The following values of the minimum direct gaps refer to 14 crystals of two elements and were obtained from HSE06 calculations performed with VASP. The structural parameters on which these values rest were obtained in an earlier relaxation with r2SCAN. The column giving the mean atomic mass follows from the formula and therefore carries no computational uncertainty.

```
crystal,mean atomic mass (u),minimum direct gap (eV)
Ca2Pb (Pnma),96,0.367
PbSe (rock salt),143,0.846
SiS2 (rutile),31,0.868
SiGe (R-3m),50,1.226
SiGe (P6_3mc),50,1.360
HfS2 (Fd-3m),81,1.402
CdTe (wurtzite),120,1.546
ZrSe2 (Pca2_1),83,1.584
GaN (R3m),42,3.120
Nb2O5 (C2/m),38,4.431
ZrO2 (Pca2_1),41,5.652
ZrO2 (P4_2/nmc),41,5.815
SiO2 (Fd-3m),20,7.198
SiO2 (Pbcn),20,7.844
```

The largest minimum direct gap in the table belongs to SiO2 (Pbcn) (7.844 eV), the smallest to Ca2Pb (0.367 eV). A tendency can be seen for the mean atomic mass to be lower in those crystals whose minimum direct gap is larger. An exception is ZrSe2 compared with SiS2: its minimum direct gap is larger, 1.584 eV against 0.868 eV, yet its mean atomic mass, 83 u, is higher than the 31 u of SiS2. CdTe and SiGe (R-3m) likewise depart from the tendency: CdTe has the larger minimum direct gap (1.546 eV against 1.226 eV), but its mean atomic mass of 120 u is higher than that of SiGe (R-3m), which is 50 u. The 5 crystals that contain oxygen have a mean minimum direct gap of 6.188 eV, against 1.369 eV for the remaining entries.